Formation energy, volume per atom and density of states near the Fermi level calculated for crystals of space group P6_3/mmc that contain sulfur

The following table reports calculated formation energy, volume per atom and density of states near the Fermi level for 8 crystals of space group P6_3/mmc that contain sulfur, obtained with r2SCAN in the unnamed code.

| crystal | formation energy (eV/atom) | volume per atom (Å³) | DOS within 0.2 eV of the Fermi level (states/eV per atom) |
|---|---|---|---|
| Ir2CS | 0.71 | 12.90 | 0.542 |
| Nb2CS | -0.98 | 13.81 | 0.427 |
| BaVS3 | -1.66 | 22.41 | 0.423 |
| TaInS2 | -1.02 | 21.00 | 0.374 |
| TaSnS2 | -0.96 | 20.95 | 0.301 |
| Ti2CS | -1.47 | 12.46 | 0.257 |
| BaNiS3 | -1.14 | 21.70 | 0.136 |
| Ga2CS | 0.23 | 13.11 | 0.110 |

The formation energy does not follow the density of states near the Fermi level in any clear way across the table. Values of the density of states near the Fermi level span the interval between 0.110 states/eV per atom, found for Ga2CS, and 0.542 states/eV per atom, found for Ir2CS.